Calculated mean nearest-neighbour distance and lattice parameter c for crystals of space group I4/mmm that contain oxygen

For 10 crystals of space group I4/mmm that contain oxygen, the table gives the mean nearest-neighbour distance and lattice parameter c as calculated with PBEsol. The calculations were run in the unnamed code.

| crystal | mean nearest-neighbour distance (Å) | c (Å) |
|---|---|---|
| Sc2CuO4 | 1.9938 | 10.7743 |
| Lu2CuO4 | 2.0630 | 11.3238 |
| Y2CuO4 | 2.0907 | 11.5643 |
| Gd2CuO4 | 2.1158 | 11.7857 |
| Nd2NiO4 | 2.1229 | 11.8582 |
| Nd2MnO4 | 2.1288 | 12.2600 |
| Ce2CuO4 | 2.1695 | 11.7645 |
| La2CuO4 | 2.1931 | 12.5129 |
| Ca2CuCl2O2 | 2.3043 | 14.9549 |
| Bi2SeO2 | 2.5032 | 12.1469 |

There is a general tendency for the lattice parameter c and the mean nearest-neighbour distance to rise together, though not in every case. This does not hold for Nd2NiO4 and Ce2CuO4. Although Nd2NiO4 has a larger lattice parameter c, 11.8582 Å against 11.7645 Å, its mean nearest-neighbour distance of 2.1229 Å is smaller than the 2.1695 Å of Ce2CuO4. The smallest lattice parameter c belongs to Sc2CuO4, at 10.7743 Å. The largest belongs to Ca2CuCl2O2, at 14.9549 Å.